Computed Fermi velocity and density of states near the Fermi level of crystals of two elements

The following table reports calculated values of the Fermi velocity and density of states near the Fermi level for 16 crystals of two elements, obtained at the PBEsol level in FLEUR MaX-R8.1. The mean atomic mass given in the table is not a calculated result but follows directly from the chemical formula.

| crystal | mean Fermi velocity (×10⁵ m/s) | DOS within 0.2 eV of the Fermi level (states/eV per atom) | mean atomic mass (u) |
|---|---|---|---|
| MgCd (Pmma) | 9.653 | 0.29 | 68.36 |
| NaCd (Pmmn) | 9.373 | 0.39 | 67.70 |
| SnSe (CsCl type) | 7.685 | 0.51 | 98.84 |
| NbMo3 (Cmmm) | 7.168 | 0.50 | 95.19 |
| TiTc (CsCl type) | 6.127 | 0.81 | 72.43 |
| AlW (Imma) | 5.273 | 0.56 | 105.41 |
| HfSe (NiAs type) | 5.097 | 0.27 | 128.73 |
| ZrPt (Cmcm) | 4.320 | 0.44 | 143.15 |
| NiRu (CsCl type) | 4.225 | 1.14 | 79.88 |
| NbRu (WC type) | 4.052 | 1.17 | 96.99 |
| Zr2C (R-3m) | 3.946 | 0.49 | 64.82 |
| Ca3Ga (Fm-3m) | 3.771 | 0.72 | 47.49 |
| TiIn (P4/mmm) | 3.636 | 0.82 | 81.34 |
| MnCo (WC type) | 3.201 | 1.29 | 56.94 |
| CoMo (CsCl type) | 2.933 | 1.76 | 77.44 |
| HfCl2 (fluorite) | 2.071 | 1.26 | 83.13 |

The highest density of states near the Fermi level in the set belongs to CoMo (1.76 states/eV per atom), and the lowest to HfSe (0.27 states/eV per atom). Taken together, the entries show the Fermi velocity falling as the density of states near the Fermi level grows in most cases, so that a higher density of states near the Fermi level mostly goes with a lower Fermi velocity.

One departure from the trend concerns TiTc and Zr2C. Although the density of states near the Fermi level of TiTc is higher, at 0.81 states/eV per atom compared with 0.49 states/eV per atom, its Fermi velocity is higher, 6.127 ×10⁵ m/s against 3.946 ×10⁵ m/s. A further exception is found in SnSe and HfSe: SnSe has the higher density of states near the Fermi level (0.51 states/eV per atom against 0.27 states/eV per atom), yet its Fermi velocity of 7.685 ×10⁵ m/s is higher than the 5.097 ×10⁵ m/s of HfSe.